# Crystals of space group P6/mmm: elastic constant C33, shear modulus and minimum optical phonon frequency

The table below lists elastic constant C33, shear modulus and minimum optical phonon frequency for 17 crystals of space group P6/mmm. All values are calculated, using PBEsol in the unnamed code.

```
crystal,C33 (GPa),shear modulus (GPa),min. optical phonon at Γ (cm⁻¹)
TiB2,473,269,526.04
ZrB2,454,243,461.72
HfB2,461,251,450.78
NbB2,462,219,435.24
TaB2,474,213,414.18
MoB2,428,176,297.23
ScNbB4,436,247,248.92
ThV2H2,155,34,142.35
ThCu2,121,37,127.24
TaCu2,389,90,101.54
TiCu2,257,65,80.67
KAs4IO6,27,16,38.67
YGa2,96,59,35.12
NaHg2,53,14,30.62
NaAg2,114,18,-27.67
LiPt5,427,78,-74.96
ZrCo6Si6,517,140,-97.39
```

Shear modulus and minimum optical phonon frequency tend to go together. Where the shear modulus is higher, the minimum optical phonon frequency is usually higher too. The trend breaks for ZrCo6Si6 and ThV2H2. Their shear moduli are 140 GPa and 34 GPa, their minimum optical phonon frequencies -97.39 cm⁻¹ and 142.35 cm⁻¹. So ZrCo6Si6 has the higher shear modulus but a lower minimum optical phonon frequency. Likewise for LiPt5 and KAs4IO6. For LiPt5 the shear modulus is 78 GPa, for KAs4IO6 it is 16 GPa. So LiPt5 has the higher shear modulus. But the minimum optical phonon frequency of LiPt5 (-74.96 cm⁻¹) is lower than that of KAs4IO6 (38.67 cm⁻¹). Of all these crystals, TiB2 has the highest minimum optical phonon frequency and ZrCo6Si6 the lowest. The values are 526.04 cm⁻¹ and -97.39 cm⁻¹. If a phonon frequency in the table is negative, read it as imaginary. That tells us the structure is unstable in this form.